## Formation energy, volume per atom and density in a set of crystals of space group P3m1 that contain selenium

Here I have collected formation energy, volume per atom and density for 10 crystals of space group P3m1 that contain selenium. All values were calculated with rVV10, using the unnamed plane-wave code.

| crystal | formation energy (eV/atom) | volume per atom (Å³) | density (g/cm³) |
|---|---|---|---|
| NbW3Te4Se4 | -0.28 | 24.3 | 8.367 |
| ZrSnSe2S2 | -0.95 | 25.0 | 4.791 |
| Re2Sn2Te7Se | 0.16 | 28.9 | 7.579 |
| Hf3TiSe3S5 | -1.47 | 23.1 | 5.872 |
| Re3WTe6Se2 | 0.14 | 25.5 | 9.025 |
| ZrWTe2Se2 | -0.51 | 26.2 | 7.267 |
| TiSnSe2S2 | -0.79 | 23.3 | 4.607 |
| HfSnSe2S2 | -0.93 | 24.8 | 5.787 |
| Nb2Sn2TeSeS6 | -0.65 | 23.4 | 4.865 |
| W4Te7Se | -0.02 | 25.9 | 9.116 |

Crystals with a larger volume per atom tend to have a higher formation energy as well, though not in every case. ZrSnSe2S2 and Nb2Sn2TeSeS6 go against this tendency. ZrSnSe2S2 has the larger volume per atom (25.0 Å³ against 23.4 Å³), yet its formation energy is lower (-0.95 eV/atom against -0.65 eV/atom).